Calculations with r2SCAN+D3(BJ) in GPAW 26.7.0 supply the band gaps of 12 crystals that contain mercury, and the table collects the results. It should be kept in mind that the geometries come from a prior relaxation with PBEsol. The mean atomic mass requires no calculation of the crystal at all, since it follows from the formula.

```json
[
  {"crystal": "ZnHgSe2 (P3m1)", "mean atomic mass (u)": 105.98, "band gap (eV)": 0.364},
  {"crystal": "K2HgCl2F2 (I4/mmm)", "mean atomic mass (u)": 55.38, "band gap (eV)": 2.459},
  {"crystal": "HgF2 (fluorite)", "mean atomic mass (u)": 79.53, "band gap (eV)": 1.676},
  {"crystal": "Mg2Hg2Te3Se (Pm)", "mean atomic mass (u)": 113.95, "band gap (eV)": 0.441},
  {"crystal": "Zn2Hg2SeS3 (P3m1)", "mean atomic mass (u)": 88.39, "band gap (eV)": 0.322},
  {"crystal": "HgCdTe2 (P3m1)", "mean atomic mass (u)": 142.05, "band gap (eV)": 0.337},
  {"crystal": "Hg2TeSe (P-4m2)", "mean atomic mass (u)": 151.94, "band gap (eV)": 0.000},
  {"crystal": "Hg5TeSe4 (Imm2)", "mean atomic mass (u)": 144.64, "band gap (eV)": 0.000},
  {"crystal": "Zn2HgSn (F-43m)", "mean atomic mass (u)": 112.52, "band gap (eV)": 0.000},
  {"crystal": "Cd3HgS4 (P-4m2)", "mean atomic mass (u)": 83.26, "band gap (eV)": 1.084},
  {"crystal": "HgTe (zinc blende)", "mean atomic mass (u)": 164.09, "band gap (eV)": 0.000},
  {"crystal": "Cd3Hg3Se5S (P3m1)", "mean atomic mass (u)": 113.83, "band gap (eV)": 0.170}
]
```

Averaged over the 5 crystals that contain tellurium, the band gap comes to 0.156 eV. The remaining crystals give a mean of 0.868 eV. If we order the crystals by mean atomic mass, we see that those with a higher mean atomic mass mostly have a smaller band gap, though not in every case. A counterexample is provided by Mg2Hg2Te3Se, whose mean atomic mass of 113.95 u is higher than the 88.39 u of Zn2Hg2SeS3, while its band gap (0.441 eV) is nevertheless larger than the 0.322 eV of Zn2Hg2SeS3.